## Mean nearest-neighbour distance and density of states near the Fermi level of crystals of space group Pmm2 that contain tin

We ran r2SCAN calculations in GPAW 26.7.0 for 12 crystals of space group Pmm2 that contain tin and report their mean nearest-neighbour distance and density of states near the Fermi level in the following table. The column with the mean atomic mass needs no calculation, since the formula fixes it.

```
crystal	mean atomic mass (u)	mean nearest-neighbour distance (Å)	DOS within 0.2 eV of the Fermi level (states/eV per atom)
AgAu2Sn	155.13	2.936	0.3
HfAg5Sn2	119.41	2.914	0.4
HgSnTeSe	131.47	2.843	0.2
CuAuPdSn	121.41	2.751	0.3
In3Cu2Au2Sn	123.03	2.700	0.3
NiCuAgSn	87.20	2.650	0.4
NiCuAuSn	109.48	2.646	0.4
NiCu5Sn2	76.73	2.604	0.3
Ge5Sn3	89.91	2.559	0.0
Ni6Sn2BiSb	92.03	2.492	0.5
TaGeSnC	96.08	2.247	0.5
ZrSiSnC	62.51	2.183	0.6
```

In most cases, the crystal with the larger mean nearest-neighbour distance also has the higher mean atomic mass. Compare NiCuAgSn and TaGeSnC: NiCuAgSn has a larger mean nearest-neighbour distance, 2.650 Å against 2.247 Å, and still its mean atomic mass of 87.20 u is lower than the 96.08 u of TaGeSnC. Comparing HfAg5Sn2 with In3Cu2Au2Sn gives another case of this kind. The mean nearest-neighbour distance is larger for HfAg5Sn2, 2.914 Å against 2.700 Å for In3Cu2Au2Sn, but the mean atomic mass of HfAg5Sn2, at 119.41 u, is lower than the 123.03 u found for In3Cu2Au2Sn.